### Point defects in crystals that contain chlorine: calculated gap between filled and empty levels and distance to the site's neighbours

The gap between filled and empty levels and distance to the site's neighbours shown here for 6 point defects in crystals that contain chlorine were not measured but calculated, with r2SCAN+D3(BJ)-ATM as implemented in the unnamed plane-wave code.

| crystal | crystal structure | defect | gap between filled and empty levels (eV) | mean distance to neighbours (Å) |
|---|---|---|---|---|
| AcCl3 | P6_3/m | 16.7% Sr | 0.000 | 3.041 |
| LiCl | rock salt | Mg-doped, cell of 54 atoms | 0.760 | 2.722 |
| CaClF | P6_3/mmc | Sc-doped, cell of 24 atoms | 0.836 | 2.120 |
| KClO3 | P2_1/m | Te-doped, cell of 40 atoms | 1.035 | 1.830 |
| K2PtCl4 | P4/mmm | Sb-doped, cell of 28 atoms | 1.161 | 2.650 |
| LaClO | P4/nmm | I-doped, cell of 48 atoms | 4.381 | 3.577 |

The values in the table gave no indication that the gap between filled and empty levels depended on the distance to the site's neighbours in a systematic way.